### Films that contain arsenic: band gap, mean nearest-neighbour distance and work function

Here we have 12 films that contain arsenic. For each one, the band gap, mean nearest-neighbour distance and work function were calculated with PBEsol in GPAW 26.7.0.

| crystal | crystal structure | film | band gap (eV) | mean nearest-neighbour distance (Å) | work function (eV) |
|---|---|---|---|---|---|
| Ba6SiGe3As2(010) | – | 8 Å, As at the surface | 0.00 | 2.96 | 3.2 |
| Ba2AuPtAs2(11-20) | P-6m2 | 8.8 Å | 0.00 | 2.72 | 3.4 |
| BaAgAs(11-20) | P6_3/mmc | 6.8 Å | 0.00 | 2.79 | 3.7 |
| RbFe2As2(101) | I4/mmm | 3.6 Å | 0.00 | 2.54 | 4.2 |
| Mn2BiAs(11-20) | P-6m2 | 7.6 Å | 0.00 | 2.51 | 4.4 |
| SrNi2As2(101) | – | 8 Å, As at the surface | 0.00 | 2.43 | 4.4 |
| AlInBAs3(100) | Imm2 | 5.7 Å | 0.00 | 2.31 | 4.7 |
| TaNbAsP(010) | Imm2 | 6.8 Å | 0.00 | 2.50 | 4.7 |
| RhAs2(001) | P2_1/c | 5.6 Å | 0.00 | 2.36 | 4.8 |
| Al2BAsP2(100) | I-4m2 | 9.1 Å | 0.00 | 2.19 | 5.0 |
| NbAs2(100) | C2/m | 4.1 Å | 0.00 | 2.56 | 5.1 |
| BeGeAs2(11-20) | R3m | 5.7 Å | 0.00 | 2.28 | 5.3 |

Put the work function next to the mean nearest-neighbour distance. Where the work function is larger, the mean nearest-neighbour distance is mostly smaller. Compare NbAs2(100) with SrNi2As2(101). The work function is 5.1 eV for NbAs2(100) and 4.4 eV for SrNi2As2(101). The mean nearest-neighbour distance is 2.56 Å for NbAs2(100) and 2.43 Å for SrNi2As2(101). So here the trend breaks, since the mean nearest-neighbour distance of NbAs2(100) is larger.